**Results for crystals of space group Cm: band gap, volume per atom and density**

Calculations with LDA in GPAW 26.7.0 gave the band gap, volume per atom and density of 10 crystals of space group Cm. These values are collected in the table. Unlike the other columns, the mean atomic mass is fixed by the formula. It was not calculated.

| crystal | band gap (eV) | volume per atom (Å³) | mean atomic mass (u) | density (g/cm³) |
|---|---|---|---|---|
| Hg7Te5SeS | 0.0 | 31.04 | 153.8 | 8.229 |
| Cd4Se3S | 0.5 | 26.14 | 89.8 | 5.706 |
| WMoSe3S | 0.7 | 18.81 | 91.5 | 8.074 |
| Si5Ge3Sn4 | 0.0 | 26.62 | 69.4 | 4.331 |
| B4AsP3 | 0.8 | 11.81 | 26.4 | 3.711 |
| Pt5Mo | 0.0 | 14.71 | 178.6 | 20.156 |
| Al4AsP3 | 1.3 | 20.63 | 34.5 | 2.774 |
| AlIn5Sb5P | 0.0 | 30.76 | 103.4 | 5.582 |
| Zn3CdO4 | 0.3 | 12.18 | 46.6 | 6.351 |
| Ga4AsP3 | 1.3 | 20.61 | 55.8 | 4.500 |

The mean band gap is 1.1 eV for the 3 crystals that contain arsenic. It is 0.2 eV for the remaining ones. Crystals with a larger band gap mostly have a lower mean atomic mass. Check WMoSe3S and Si5Ge3Sn4 for yourself. WMoSe3S has the larger band gap (0.7 eV, against 0.0 eV for Si5Ge3Sn4), yet its mean atomic mass (91.5 u) is higher than that of Si5Ge3Sn4 (69.4 u). LDA usually gives band gaps below the measured values. Whether all of these crystals can be made is not shown by such calculations. Some have never been more than hypothetical.